Computed surface energy and mean nearest-neighbour distance for a set of films with (100) faces that contain sulfur

This table shows the surface energy and mean nearest-neighbour distance of 16 films with (100) faces that contain sulfur. None of the values is measured: all were calculated in VASP with r2SCAN.

| crystal | crystal structure | film | surface energy (J/m²) | mean nearest-neighbour distance (Å) |
|---|---|---|---|---|
| Cd3Se2S(100) | I-4m2 | 4.3 Å | 0.33 | 2.526 |
| BaTeS2(100) | P-42_1m | 10.8 Å | 0.38 | 2.629 |
| CdBiS2Br(100) | C2/m | 13.3 Å | 0.38 | 2.598 |
| Cd5Se2S3(100) | I-4m2 | 8.4 Å | 0.41 | 2.528 |
| Cd3SeS2(100) | Imm2 | 8.4 Å | 0.41 | 2.512 |
| Pb5SeS4(100) | C2/m | 18.5 Å | 0.41 | 2.834 |
| Li2GePbS4(100) | I-42m | 16.2 Å | 0.46 | 2.372 |
| Pb2SeS(100) | P4/nmm | 6.4 Å | 0.48 | 2.699 |
| Zn5TeS4(100) | I-4m2 | 5.9 Å | 0.49 | 2.318 |
| Ga2SeS(100) | Pmn2_1 | 9.3 Å | 0.59 | 2.313 |
| SrAgSF(100) | P4/nmm | 8.1 Å | 0.82 | 2.464 |
| LaCuSO(100) | P4/nmm | 7.9 Å | 0.84 | 2.266 |
| InCd2CuS4(100) | I-42m | 11.3 Å | 1.01 | 2.389 |
| ZrSiS(100) | P4/nmm | 8.8 Å | 1.76 | 2.567 |
| FeS2(100) | Pnnm | 8.8 Å | 2.05 | 2.142 |
| OsS2(100) | Pnnm | 9.0 Å | 2.21 | 2.223 |

Of all the crystals listed, OsS2(100) has the highest surface energy, at 2.21 J/m². The lowest surface energy belongs to Cd3Se2S(100), at 0.33 J/m². There is a tendency in the table for the mean nearest-neighbour distance to be smaller where the surface energy is higher. The tendency is not without exceptions. Compare ZrSiS(100) with Li2GePbS4(100): the surface energy of ZrSiS(100), 1.76 J/m², is higher than the 0.46 J/m² of Li2GePbS4(100), and yet the mean nearest-neighbour distance of ZrSiS(100), 2.567 Å, is larger than that of Li2GePbS4(100), 2.372 Å. On average, the surface energy is 0.44 J/m² for the 6 crystals that contain selenium and 1.04 J/m² for the rest.